**Work function, surface energy and density of states near the Fermi level for films with (010) faces that contain molybdenum**

Listed here are 8 films with (010) faces that contain molybdenum with their work function, surface energy and density of states near the Fermi level. I obtained every value from PBEsol calculations run in VASP 6.6.1.

| crystal | crystal structure | film | work function (eV) | surface energy (J/m²) | DOS within 0.2 eV of the Fermi level (states/eV per atom) |
|---|---|---|---|---|---|
| MoSi2C3(010) | Imm2 | 14.4 Å | 5.2 | 1.706 | 0.4 |
| WMoO4(010) | Cmmm | 7.0 Å | 5.5 | 1.378 | 0.4 |
| NbMo(010) | Cmmm | 13.6 Å | 4.6 | 2.712 | 0.8 |
| NbMo5(010) | Cmmm | 8.9 Å | 4.6 | 2.978 | 0.9 |
| AlMo3(010) | Immm | 4.4 Å | 4.8 | 2.598 | 1.1 |
| TiMo(010) | Cmmm | 13.9 Å | 4.7 | 2.406 | 1.2 |
| TiMo2(010) | P2_1/m | 4.4 Å | 4.5 | 2.726 | 1.4 |
| TiCoMo(010) | Ima2 | 5.8 Å | 3.7 | 2.927 | 1.5 |

I find the largest value of surface energy for NbMo5(010), 2.978 J/m², and the smallest for WMoO4(010), 1.378 J/m². Crystals with a higher surface energy mostly have a smaller work function. NbMo5(010) and TiMo2(010) go against this: NbMo5(010) has the higher surface energy of the two (2.978 J/m² against 2.726 J/m²), yet its work function is larger (4.6 eV against 4.5 eV).